**Crystals of four elements and their formation energy and Debye temperature**

This table covers formation energy and Debye temperature for 15 crystals of four elements. The numbers come from calculations. They were run in MACE with MACE-MPA-0+D3(BJ).

| crystal | structure | formation energy (eV/atom) | elastic Debye temperature (K) |
|---|---|---|---|
| HfGeSn2O8 | P2/m | -2.3386 | 532.7 |
| Na2TaNbO6 | Fm-3m | -2.7139 | 611.1 |
| MgCd3Se2S2 | Cmm2 | -0.8070 | 187.0 |
| Mg4ZnCdO6 | Cm | -2.3355 | 437.6 |
| MgZnCd2Te4 | Cm | -0.4608 | 162.2 |
| AlGaIn2Se6 | Cm | -0.5870 | 216.2 |
| Al3GaSbAs3 | R3m | -0.3018 | 311.6 |
| ScZnGaO4 | Imma | -2.5228 | 552.4 |
| LiCuAg6O4 | C2 | -0.4260 | 225.8 |
| ZnAl6SiN8 | Pm | -1.3621 | 826.7 |
| Zn2Cd2Te3Se | Fmm2 | -0.4197 | 179.6 |
| Na3LiNb4O12 | C2 | -2.5637 | 350.0 |
| YSc4In2N7 | Cm | -1.4137 | 654.8 |
| VCu3SeS3 | R3m | -0.5540 | 321.1 |
| ZnCdSiO4 | I2_12_12_1 | -2.0847 | 325.2 |

Among these crystals, ZnAl6SiN8 has the highest Debye temperature. MgZnCd2Te4 has the lowest one. A higher Debye temperature mostly goes with a lower formation energy. The link is not strict. ZnAl6SiN8 and Na3LiNb4O12 break this trend. ZnAl6SiN8 has the higher Debye temperature of the two, 826.7 K against 350.0 K. Yet its formation energy is higher: -1.3621 eV/atom against -2.5637 eV/atom. A further exception follows. For Al3GaSbAs3, the Debye temperature is 311.6 K. For MgCd3Se2S2, it is 187.0 K. So Al3GaSbAs3 has the higher Debye temperature. But the formation energy of Al3GaSbAs3 is higher, at -0.3018 eV/atom against -0.8070 eV/atom for MgCd3Se2S2. 4 of the crystals contain selenium. Their mean Debye temperature is 226.0 K. For the others it is 453.6 K. A similar Debye temperature does not mean a similar formation energy. VCu3SeS3 has 321.1 K and ZnCdSiO4 has 325.2 K. Yet their formation energy values are -0.5540 eV/atom and -2.0847 eV/atom.